## Crystals of three elements: calculated density of states near the Fermi level and Fermi velocity

For 10 crystals of three elements, we calculated the density of states near the Fermi level and Fermi velocity with PBE, using VASP 6.6.1, and the results are collected in the table below. Before these calculations, the structures had been relaxed with PBEsol. The column for mean atomic mass is derived from each formula and does not depend on the calculations.

```json
[
  {"crystal": "HgSiBi2 (P3m1)", "DOS within 0.2 eV of the Fermi level (states/eV per atom)": 0.517, "mean atomic mass (u)": 161.66, "mean Fermi velocity (×10⁵ m/s)": 4.516},
  {"crystal": "Hf2SiGe (Pmmm)", "DOS within 0.2 eV of the Fermi level (states/eV per atom)": 0.444, "mean atomic mass (u)": 114.42, "mean Fermi velocity (×10⁵ m/s)": 4.594},
  {"crystal": "AlAgAu (R3m)", "DOS within 0.2 eV of the Fermi level (states/eV per atom)": 0.253, "mean atomic mass (u)": 110.61, "mean Fermi velocity (×10⁵ m/s)": 10.535},
  {"crystal": "CaLaCd2 (Heusler)", "DOS within 0.2 eV of the Fermi level (states/eV per atom)": 0.714, "mean atomic mass (u)": 100.95, "mean Fermi velocity (×10⁵ m/s)": 4.543},
  {"crystal": "Mn2FePt (F-43m)", "DOS within 0.2 eV of the Fermi level (states/eV per atom)": 1.121, "mean atomic mass (u)": 90.20, "mean Fermi velocity (×10⁵ m/s)": 1.962},
  {"crystal": "TaNiSi (half-Heusler)", "DOS within 0.2 eV of the Fermi level (states/eV per atom)": 0.711, "mean atomic mass (u)": 89.24, "mean Fermi velocity (×10⁵ m/s)": 3.896},
  {"crystal": "WMoN2 (P-6m2)", "DOS within 0.2 eV of the Fermi level (states/eV per atom)": 0.518, "mean atomic mass (u)": 76.95, "mean Fermi velocity (×10⁵ m/s)": 6.343},
  {"crystal": "NbMoN (P3m1)", "DOS within 0.2 eV of the Fermi level (states/eV per atom)": 0.623, "mean atomic mass (u)": 67.62, "mean Fermi velocity (×10⁵ m/s)": 5.446},
  {"crystal": "Al2NiAg (R-3m)", "DOS within 0.2 eV of the Fermi level (states/eV per atom)": 0.374, "mean atomic mass (u)": 55.13, "mean Fermi velocity (×10⁵ m/s)": 7.246},
  {"crystal": "Al2CuRh (P4/mmm)", "DOS within 0.2 eV of the Fermi level (states/eV per atom)": 0.297, "mean atomic mass (u)": 55.10, "mean Fermi velocity (×10⁵ m/s)": 7.125}
]
```

The Fermi velocity ranges from 1.962 ×10⁵ m/s for Mn2FePt up to 10.535 ×10⁵ m/s for AlAgAu. The Fermi velocity and the density of states near the Fermi level largely run against each other, so a higher Fermi velocity mostly comes with a lower density of states near the Fermi level. The trend does not hold for WMoN2 and Hf2SiGe. Although the Fermi velocity of WMoN2, 6.343 ×10⁵ m/s, is higher than that of Hf2SiGe, 4.594 ×10⁵ m/s, its density of states near the Fermi level is higher, at 0.518 states/eV per atom against 0.444 states/eV per atom. Of the entries, 3 crystals contain aluminium, and their mean Fermi velocity is 8.302 ×10⁵ m/s, whereas the remaining crystals average 4.471 ×10⁵ m/s.